In the following table, 7 crystals that contain silver are compared by their densities of states near the Fermi level. These values come from calculations with r2SCAN in VASP 6.6.1. For the relaxation of the crystal structures, PBEsol was used, a different method from the one behind these values. The column with the mean atomic mass follows from the formula alone and is not a calculated result.

```
crystal            mean atomic mass (u)  DOS within 0.2 eV of the Fermi level (states/eV per atom)
Li2AgSbO4 (P-6m2)                    38                                                      0.230
ScAgGe (P-62m)                       75                                                      0.160
Ag4AsF (R-3m)                        88                                                      0.158
ScAg4 (I4/m)                         95                                                      0.333
CuAgSn2 (P3m1)                      102                                                      0.415
In4Ag2Sn (I4mm)                     113                                                      0.410
Ag4Bi3Sb (P-6m2)                    148                                                      0.429
```

As a rough trend, the density of states near the Fermi level is higher for crystals whose mean atomic mass is higher. Ag4AsF departs from this tendency: its mean atomic mass is higher than that of Li2AgSbO4 (88 u against 38 u), yet its density of states near the Fermi level is lower (0.158 states/eV per atom against 0.230 states/eV per atom). Of the crystals in the table, Ag4Bi3Sb has the highest density of states near the Fermi level, at 0.429 states/eV per atom, and Ag4AsF has the lowest density of states near the Fermi level, at 0.158 states/eV per atom.